Below are surface energy and mean nearest-neighbour distance of 11 films with (311) faces, all computed with MEAM in LAMMPS.

```
crystal     crystal structure    film  surface energy (J/m²)  mean nearest-neighbour distance (Å)
Cu3Pt(311)         Cu3Au type   4.4 Å                  1.629                               2.4872
Pt(311)                   fcc   5.9 Å                  1.565                               2.5074
Co(311)                   fcc  13.8 Å                  2.287                               2.4510
NiCu2(311)           fluorite  11.4 Å                  1.209                               2.3593
Fe3Pt(311)         Cu3Au type   5.5 Å                  2.717                               2.5305
Pd(311)                   fcc   3.5 Å                  1.561                               2.6424
MnNi3(311)         Cu3Au type   6.3 Å                  1.933                               2.4465
Cu3Pd(311)         Cu3Au type   6.6 Å                  1.531                               2.4853
Rh(311)                   fcc   6.8 Å                  2.947                               2.6845
Ir(311)                   fcc  10.4 Å                  3.099                               2.7106
CoCu2(311)           fluorite   4.9 Å                  0.474                               2.3441
```

A larger mean nearest-neighbour distance tends to go with a higher surface energy. Pd(311) and Co(311) break the pattern. The mean nearest-neighbour distance of Pd(311) is larger (2.6424 Å against 2.4510 Å), but its surface energy is lower (1.561 J/m² against 2.287 J/m²).